Below are effective electron mass and band gap of 10 crystals of three elements. They come from PBE calculations run in GPAW 26.7.0.

```
crystal    structure  electron mass (mₑ)  band gap (eV)
Hf3TiS8        P-4m2                 0.2            0.4
Cd2TeSe           Cm                 0.1            0.4
Na3Li3As2       P3m1                 0.1            0.7
ZnSn2O5         Cmcm                 0.2            0.9
Ca3ZnO4        Pm-3m                 0.2            1.0
TiSn2N4        I-42d                 0.4            1.3
KMnI3       P6_3/mmc                 1.4            1.7
PbZrO3        I4/mcm                 0.3            2.1
LiGaS2         I-42d                 0.4            2.8
MgSO4           Cmcm                 0.5            5.6
```

The effective electron mass and the band gap tend to rise together. KMnI3 and LiGaS2 go against the tendency. The effective electron mass is larger for KMnI3, at 1.4 mₑ against 0.4 mₑ. Its band gap is still smaller, at 1.7 eV against 2.8 eV.